For each of 6 crystals of the Cu3Au type, the table gives the maximum zone-centre phonon frequency without LO shift, minimum optical phonon frequency and lattice parameter a as calculated with SevenNet-l3i5 in SevenNet.

```
crystal  max. phonon at Γ, no LO shift (cm⁻¹)  min. optical phonon at Γ (cm⁻¹)  a (Å)
ScIn3                                   133.3                             69.9   4.54
ScGa3                                   197.7                            102.1   4.12
ZnPt3                                   167.5                             93.8   3.94
ScAl3                                   268.5                            184.8   4.12
Ti3Sn                                   186.7                             99.8   4.17
Nb3Si                                   234.4                            128.0   4.08
```

At the top of the minimum optical phonon frequency range is ScAl3 with 184.8 cm⁻¹, and at the bottom is ScIn3 with 69.9 cm⁻¹. Every crystal holds the same rank in minimum optical phonon frequency as in maximum zone-centre phonon frequency without LO shift. Along ScAl3 184.8 cm⁻¹, ScGa3 102.1 cm⁻¹, ScIn3 69.9 cm⁻¹, where one element moves down its group, the minimum optical phonon frequency falls step by step.